# Table of elastic constant C12 and minimum direct gap for crystals with the cubic perovskite structure that contain oxygen

This table gives 7 crystals with the cubic perovskite structure that contain oxygen with their elastic constant C12 and minimum direct gap, calculated in SIESTA with PW91.

```
crystal,C12 (GPa),minimum direct gap (eV)
HfPbO3,88.9,2.46
PbZrO3,90.3,2.43
CaTiO3,103.5,2.35
SrTiO3,96.3,2.20
BaTiO3,103.9,1.89
PbTiO3,120.3,1.66
SnPbO3,77.4,1.40
```

- The elastic constant C12 of PbTiO3, 120.3 GPa, is the highest in the table. That of SnPbO3, 77.4 GPa, is the lowest.
- Minimum direct gap and elastic constant C12 are not clearly related here.
- Down the group, elastic constant C12 does not change in one direction: CaTiO3 103.5 GPa, SrTiO3 96.3 GPa, BaTiO3 103.9 GPa.